For 9 crystals that contain lanthanum, the density and volume per atom were calculated with PET-MAD-S 1.6+D3(BJ) using UPET 0.3.1. The results are tabulated below.

| crystal | structure | density (g/cm³) | volume per atom (Å³) |
|---|---|---|---|
| LaScTe3 | P3m1 | 4.8 | 39.0 |
| KLaBr4 | R-3m | 4.0 | 34.6 |
| KLaBrCl3 | R3m | 3.2 | 31.0 |
| La2BrCl5 | Pm | 4.1 | 27.0 |
| LaIO | P4/nmm | 6.1 | 25.6 |
| La2PbS4 | I-42d | 6.1 | 24.0 |
| LaAgSeO | I4_1md | 7.1 | 20.0 |
| La2O3 | Pbcn | 6.4 | 17.0 |
| La2Sn2O7 | Fd-3m | 6.8 | 13.9 |

In general, the density was lower where the volume per atom was larger. LaScTe3 and KLaBrCl3 went against this tendency. LaScTe3 had the larger volume per atom (39.0 Å³ against 31.0 Å³), yet its density (4.8 g/cm³) was higher than that of KLaBrCl3 (3.2 g/cm³).

LaScTe3 was denser than KLaBrCl3 even though it had the larger volume per atom. The reason was that its atoms were heavier on average, at 113.33 u against 60.71 u. Density is the mean atomic mass divided by the volume per atom, so the heavier atoms more than offset the extra room. The mean density was 3.8 g/cm³ for the 3 crystals that contain bromine and 6.2 g/cm³ for all other entries.